Listed here are 13 films with (110) faces that contain gold together with their density of states near the Fermi level and mean nearest-neighbour distance, each obtained from an r2SCAN calculation in the unnamed code.

```json
[
  {"crystal": "In2Au(110)", "crystal structure": "antifluorite", "film": "11.8 Å", "DOS within 0.2 eV of the Fermi level (states/eV per atom)": 0.38, "mean nearest-neighbour distance (Å)": 2.82},
  {"crystal": "Al3Ni2Au3(110)", "crystal structure": "P4mm", "film": "6.9 Å", "DOS within 0.2 eV of the Fermi level (states/eV per atom)": 0.45, "mean nearest-neighbour distance (Å)": 2.54},
  {"crystal": "Hf4CuAuPt2(110)", "crystal structure": "–", "film": "9 Å, Au at the surface", "DOS within 0.2 eV of the Fermi level (states/eV per atom)": 0.69, "mean nearest-neighbour distance (Å)": 2.76},
  {"crystal": "V8Au(110)", "crystal structure": "I4/mmm", "film": "18.8 Å", "DOS within 0.2 eV of the Fermi level (states/eV per atom)": 1.15, "mean nearest-neighbour distance (Å)": 2.54},
  {"crystal": "Nb8Au(110)", "crystal structure": "I4/mmm", "film": "13.7 Å", "DOS within 0.2 eV of the Fermi level (states/eV per atom)": 1.09, "mean nearest-neighbour distance (Å)": 2.80},
  {"crystal": "Ag8Au(110)", "crystal structure": "I4/mmm", "film": "12.2 Å", "DOS within 0.2 eV of the Fermi level (states/eV per atom)": 0.29, "mean nearest-neighbour distance (Å)": 2.88},
  {"crystal": "Zr4AgAu(110)", "crystal structure": "P4/mmm", "film": "4.6 Å", "DOS within 0.2 eV of the Fermi level (states/eV per atom)": 1.25, "mean nearest-neighbour distance (Å)": 2.84},
  {"crystal": "Zn2Cu2AgAuPt2(110)", "crystal structure": "–", "film": "9 Å, Au at the surface", "DOS within 0.2 eV of the Fermi level (states/eV per atom)": 0.36, "mean nearest-neighbour distance (Å)": 2.60},
  {"crystal": "Zn2AuPd(110)", "crystal structure": "Heusler", "film": "6.6 Å", "DOS within 0.2 eV of the Fermi level (states/eV per atom)": 0.35, "mean nearest-neighbour distance (Å)": 2.63},
  {"crystal": "InAu3Sb2(110)", "crystal structure": "I4/mmm", "film": "5.6 Å", "DOS within 0.2 eV of the Fermi level (states/eV per atom)": 0.55, "mean nearest-neighbour distance (Å)": 2.74},
  {"crystal": "Au(110)", "crystal structure": "fcc", "film": "17.2 Å", "DOS within 0.2 eV of the Fermi level (states/eV per atom)": 0.28, "mean nearest-neighbour distance (Å)": 2.86},
  {"crystal": "Li2GaAu(110)", "crystal structure": "F-43m", "film": "6.5 Å", "DOS within 0.2 eV of the Fermi level (states/eV per atom)": 0.39, "mean nearest-neighbour distance (Å)": 2.58},
  {"crystal": "AuPd(110)", "crystal structure": "P4/mmm", "film": "6.0 Å", "DOS within 0.2 eV of the Fermi level (states/eV per atom)": 1.00, "mean nearest-neighbour distance (Å)": 2.82}
]
```

No clear connection between the mean nearest-neighbour distance and the density of states near the Fermi level can be seen among these crystals.